The table holds minimum direct gaps for 15 crystals of four elements. The values come from HSE06 calculations run in VASP 6.6.1. The crystal structures were relaxed beforehand with PBE. No calculation lies behind the mean atomic mass. The formula fixes it.

| crystal | structure | minimum direct gap (eV) | mean atomic mass (u) |
|---|---|---|---|
| Mg2ScTaO6 | Pmm2 | 4.218 | 37.1 |
| ScAlCu2O4 | P-3m1 | 3.735 | 32.9 |
| Sr2AlSbO6 | Fm-3m | 3.515 | 42.0 |
| LiGaSeS | I2_12_12_1 | 3.443 | 46.9 |
| MgZn3Se2S2 | P3m1 | 2.564 | 55.3 |
| Sr3Ti2PbO9 | P4/mmm | 2.463 | 47.3 |
| AlInCu2S4 | P-3m1 | 2.357 | 49.6 |
| K3Cr2CuO8 | P-3m1 | 2.257 | 29.5 |
| GaInCu2O4 | Pmma | 1.800 | 47.0 |
| Mn2InCuTe4 | I-42m | 1.752 | 99.8 |
| MgCdPb2O6 | R3 | 1.587 | 64.7 |
| YSc6InN8 | Cmmm | 1.483 | 36.6 |
| Cs2CuAsI6 | Fm-3m | 1.440 | 116.6 |
| Pb4Te2SeS | Pmm2 | 0.868 | 149.4 |
| SnPb4Te2Se3 | Cm | 0.796 | 144.0 |

As a rule, a larger minimum direct gap goes with a lower mean atomic mass, though not in every case. MgZn3Se2S2 and YSc6InN8 do not fit. The minimum direct gap is larger for MgZn3Se2S2 (2.564 eV against 1.483 eV), while the mean atomic mass of MgZn3Se2S2 is higher (55.3 u against 36.6 u). Of all entries, Mg2ScTaO6 has the largest minimum direct gap, at 4.218 eV, and SnPb4Te2Se3 the smallest, at 0.796 eV.